## Band gaps for crystals of three elements

The table lists the band gaps of 15 crystals of three elements, calculated with HSEsol in VASP. The geometries used here come from a relaxation with PBEsol. Unlike the other columns, the mean atomic mass is not a result of the calculations but of the formula.

| crystal | structure | mean atomic mass (u) | band gap (eV) |
|---|---|---|---|
| Al5BN6 | P3m1 | 19.1 | 5.465 |
| LaAgO2 | R-3m | 69.7 | 4.159 |
| BaCu2S2 | I4/mmm | 65.7 | 1.263 |
| MgSiN2 | R3m | 20.1 | 2.811 |
| HgPdP4 | Pc | 71.8 | 0.858 |
| LaScO3 | P3m1 | 46.4 | 5.127 |
| K4ZnP2 | R-3m | 40.5 | 1.640 |
| SrCuN | P6_3/mmc | 55.1 | 0.596 |
| LaVO3 | cubic perovskite | 47.6 | 0.000 |
| AlGaO3 | R3c | 28.9 | 5.686 |
| AlGa3Sb4 | Cc | 90.4 | 0.957 |
| Al3GaBi4 | P-43m | 123.3 | 0.000 |
| ZrCoAs | half-Heusler | 75.0 | 1.868 |
| LiAlO2 | P4_12_12 | 16.5 | 6.366 |
| TaAlO4 | P2/c | 45.3 | 5.157 |

In most cases, the crystal with the larger band gap has the lower mean atomic mass. An exception: the band gap of ZrCoAs is larger than that of LaVO3 (1.868 eV against 0.000 eV), but its mean atomic mass is higher (75.0 u against 47.6 u). The tendency fails for LaAgO2 and K4ZnP2 too: with 4.159 eV against 1.640 eV, LaAgO2 has the larger band gap, but with 69.7 u against 40.5 u, its mean atomic mass is higher than that of K4ZnP2. Of the crystals, 6 contain oxygen. Their mean band gap is 4.416 eV, against 1.718 eV for the others.